Results for crystals of four elements (minimum optical phonon frequency, formation energy and Debye temperature)

The table lists 11 crystals of four elements with their minimum optical phonon frequency, formation energy and Debye temperature. Every value comes from my SevenNet-l3i5 calculations in SevenNet.

| crystal | min. optical phonon at Γ (cm⁻¹) | formation energy (eV/atom) | elastic Debye temperature (K) |
|---|---|---|---|
| MoSnTe2S2 (Imm2) | 29.03 | -0.3673 | 121.78 |
| AlGaIn2Se6 (R3) | 36.07 | -0.4997 | 174.59 |
| Al2GaBAs4 (Cm) | 71.83 | -0.2151 | 320.13 |
| MnFeNi3Pt3 (P4mm) | 67.16 | -0.1331 | 322.54 |
| YGaIn2N4 (I-4) | 123.36 | -0.4123 | 365.53 |
| MnCoNiPt (Pmm2) | 108.79 | -0.0844 | 379.92 |
| Al7SbAs2P4 (Cm) | 64.06 | -0.5114 | 390.54 |
| HfWMo2N4 (C2/m) | 37.20 | -0.6322 | 442.29 |
| MgAlInO4 (R3m) | 115.42 | -2.4018 | 531.79 |
| BaZrAl2O6 (P4/mmm) | -218.84 | -2.8406 | 638.18 |
| YScAlN3 (P3m1) | 139.61 | -1.4837 | 640.26 |

Where the formation energy is higher, the Debye temperature is mostly lower. MnCoNiPt and AlGaIn2Se6 don't fit the trend. Although MnCoNiPt has the higher formation energy (-0.0844 eV/atom versus -0.4997 eV/atom), its Debye temperature is higher: 379.92 K against 174.59 K. I get the highest Debye temperature for YScAlN3 (640.26 K) and the lowest Debye temperature for MoSnTe2S2 (121.78 K).

I should explain the minus signs in the phonon table. Each one marks an imaginary frequency, which means the structure would not stay in this form. Whether all these crystals can be made is not something these calculations reveal, and some of them exist only on paper.